**Calculated maximum gap near the Fermi level and maximum atomic spin moment of point defects in crystals that contain phosphorus**

Calculated values of maximum gap near the Fermi level and maximum atomic spin moment are reported here for 16 point defects in crystals that contain phosphorus. All calculations used PBEsol as implemented in the unnamed code.

```
crystal        crystal structure                                                                              defect  max. gap near the Fermi level (eV)  max. spin moment of an atom (μB)
GaP                  zinc blende                                                          Se-doped, cell of 32 atoms                               0.484                              0.24
MgPSe3                         –                                                                     12.5% Si, sheet                               2.002                              0.06
CsPH2O4                     P2_1                                                                              25% Sn                               3.614                              0.14
Al4CdP4Se                    R3m                                          Al vacancy (site 4 of 4), cell of 39 atoms                               0.695                              0.15
Al4As3P                     Amm2                                                    P interstitial, cell of 65 atoms                               0.779                              0.11
Ti3Ag2P6TeO24                 R3                                           P vacancy (site 2 of 2), cell of 35 atoms                               1.337                              0.33
ZrTiP2Cl2                      –                                                   Ga-doped, sheet, cell of 36 atoms                               0.993                              0.10
KPH2O4                      Fdd2                                                          Si-doped, cell of 32 atoms                               5.400                              0.21
K4ZnP2                      R-3m  K vacancy (10-fold site), +1% biaxial strain in the (0001) plane, cell of 27 atoms                               0.948                              0.05
Cs4CdAsP                     R3m                                                          Bi-doped, cell of 28 atoms                               0.310                              0.11
Al4Ga3AsP6                   R3m                                          Al vacancy (site 4 of 4), cell of 41 atoms                               0.850                              0.29
CaFeP2O7                     P-1                                           O vacancy (site 7 of 7), cell of 43 atoms                               0.413                              3.40
Al5As2P3                   I-4m2                                                        As vacancy, cell of 49 atoms                               0.550                              0.05
Na4HgP2                     R-3m                                                           C-doped, cell of 28 atoms                               0.573                              0.35
CdGeP2                     I-42d                                                          Bi-doped, cell of 40 atoms                               0.310                              0.10
InP                  zinc blende                                                          Ti-doped, cell of 32 atoms                               0.950                              0.64
```

No clear relation between maximum gap near the Fermi level and maximum atomic spin moment is seen in this table. Separating the 4 crystals that contain oxygen from the others gives mean maximum atomic spin moments of 1.02 μB and 0.19 μB, respectively.